Table of minimum direct gaps for crystals of space group Pm

Below, the minimum direct gaps are listed for 13 crystals of space group Pm. These values were obtained from calculations with PBE0@PBE in GPAW. Structural relaxation had been carried out beforehand with PBEsol. No calculation was needed for the mean atomic mass, since it follows from the formula.

| crystal | mean atomic mass (u) | minimum direct gap (eV) |
|---|---|---|
| Si3Ge3N8 | 30 | 5.64 |
| Al2GaInO6 | 33 | 4.42 |
| Al3Ga3In2N8 | 39 | 3.32 |
| YAl2Ga4InN8 | 41 | 3.30 |
| Ge5SnN8 | 42 | 3.71 |
| Si2GeSn3N8 | 43 | 3.21 |
| AlGaIn2N4 | 48 | 2.39 |
| MgZn2CdS4 | 49 | 3.87 |
| MgCd3Sn2O8 | 52 | 3.15 |
| Al3InAs4 | 62 | 2.69 |
| Al3Ga2InAs6 | 65 | 2.48 |
| Cd4SeS3 | 78 | 2.62 |
| AlGaIn2As4 | 78 | 1.69 |

The minimum direct gap is largest for Si3Ge3N8 (5.64 eV) and smallest for AlGaIn2As4 (1.69 eV). A tendency can be seen for the minimum direct gap to be smaller where the mean atomic mass is higher. An exception is seen with MgZn2CdS4 and YAl2Ga4InN8: MgZn2CdS4 has the higher mean atomic mass (49 u against 41 u), yet its minimum direct gap (3.87 eV) is larger than that of YAl2Ga4InN8 (3.30 eV).